### Table of electron affinity, ionisation energy and band gap: films that contain sulfur

The table gives electron affinity, ionisation energy and band gap for 13 films that contain sulfur, calculated with HSE06@PBE in GPAW. Before these calculations, each structure was relaxed using PBEsol.

| crystal | crystal structure | film | electron affinity (eV) | ionisation energy (eV) | band gap (eV) |
|---|---|---|---|---|---|
| SnSeS(110) | Imma | 8.0 Å | 4.9 | 6.347 | 1.5 |
| GaBSO2(010) | Ima2 | 13.5 Å | 4.8 | 7.011 | 2.2 |
| GaInS2(100) | Pmn2_1 | 9.4 Å | 4.3 | 6.251 | 2.0 |
| ZnHgSeS(11-20) | R3m | 8.1 Å | 4.2 | 6.333 | 2.1 |
| GaAgSeS(010) | Cc | 12.3 Å | 4.1 | 6.479 | 2.3 |
| Na3AsS4(001) | I-43m | 17.5 Å | 4.0 | 6.663 | 2.7 |
| AlAgS2(11-20) | P3m1 | 15.7 Å | 3.9 | 6.503 | 2.6 |
| NaBiS2(010) | Fdd2 | 11.6 Å | 3.8 | 5.142 | 1.3 |
| Zn3Se2S(100) | Cmc2_1 | 5.9 Å | 3.3 | 6.809 | 3.6 |
| CdPbS2(11-20) | R-3m | 4.0 Å | 2.9 | 5.670 | 2.8 |
| Na2Zn2S3(010) | P2_1/c | 3.5 Å | 1.9 | 5.569 | 3.6 |
| Na2S(001) | Pnma | 8.3 Å | 1.7 | 4.529 | 2.8 |
| Li2S(111) | antifluorite | 16.4 Å | 0.9 | 5.286 | 4.4 |

The band gap ranges from 1.3 eV for NaBiS2(010) to 4.4 eV for Li2S(111). On the whole, the electron affinity is smaller where the band gap is larger. GaBSO2(010) goes against this. Its band gap is larger than that of NaBiS2(010) (2.2 eV against 1.3 eV), yet its electron affinity is larger (4.8 eV against 3.8 eV).